Calculations with PW91 in VASP gave the minimum direct gap and volume per atom of 10 crystals that contain hafnium, which are listed in the table. Some of the crystals here exist only on paper, and the calculations did not indicate which of them can be made.

```
crystal                minimum direct gap (eV)  volume per atom (Å³)
ZrHfO4 (P-4m2)                            4.32                  11.4
Zr3HfO8 (P-4m2)                           4.11                  11.4
BaSrHf2O6 (P4/mmm)                        3.91                  14.5
KHf2BiO6 (Amm2)                           3.83                  14.4
KLaHf2O6 (Amm2)                           3.80                  14.1
Ba3ZrHf2O9 (P-3m1)                        3.61                  14.9
BaHf2SnO6 (P4/mmm)                        3.18                  14.5
HfTiO4 (P2_12_12)                         2.57                  11.4
HfPtGe (half-Heusler)                     1.06                  19.7
HfS2 (P4_2/nmc)                           0.77                  20.5
```

Crystals with a larger minimum direct gap mostly had a smaller volume per atom. An exception appeared between BaSrHf2O6 and HfTiO4. The minimum direct gap was 3.91 eV for BaSrHf2O6 and 2.57 eV for HfTiO4, but the volume per atom was 14.5 Å³ and 11.4 Å³, so the volume per atom of BaSrHf2O6 was larger.